**Lattice parameter c and volume per atom in crystals of space group P4_2/n, calculated values**

Values of lattice parameter c and volume per atom for 9 crystals of space group P4_2/n. They were calculated in VASP 6.6.1 with PBE. The column for mean atomic mass is not computed. It is taken from the chemical formula.

```
crystal  c (Å)  mean atomic mass (u)  volume per atom (Å³)
LaCo4B4   3.80                 46.43                  10.7
NdCo4B4   3.79                 47.02                  10.5
SmNi4C4   3.76                 48.13                  10.4
ErNi4B4   3.80                 49.47                  10.4
DyFe4B4   3.81                 47.68                  10.2
LaMn4C4   3.63                 45.19                  10.2
TmNi4C4   3.82                 50.19                  10.2
TmCr4C4   3.81                 47.22                  10.2
LuNi4C4   3.83                 50.87                  10.1
```

Lattice parameter c and mean atomic mass tend to rise together. Where the lattice parameter c is larger, the mean atomic mass is mostly higher. An example that breaks the trend is LaCo4B4, whose lattice parameter c of 3.80 Å is larger than the 3.76 Å of SmNi4C4, but whose mean atomic mass of 46.43 u is lower than the 48.13 u of SmNi4C4.

A further case runs against the trend. DyFe4B4 has a larger lattice parameter c than ErNi4B4 (3.81 Å and 3.80 Å). Even so, the mean atomic mass of DyFe4B4 is lower than that of ErNi4B4 (47.68 u and 49.47 u). The lattice parameter c of LuNi4C4 is 3.83 Å, the largest here. The lattice parameter c of LaMn4C4 is 3.63 Å, the smallest here.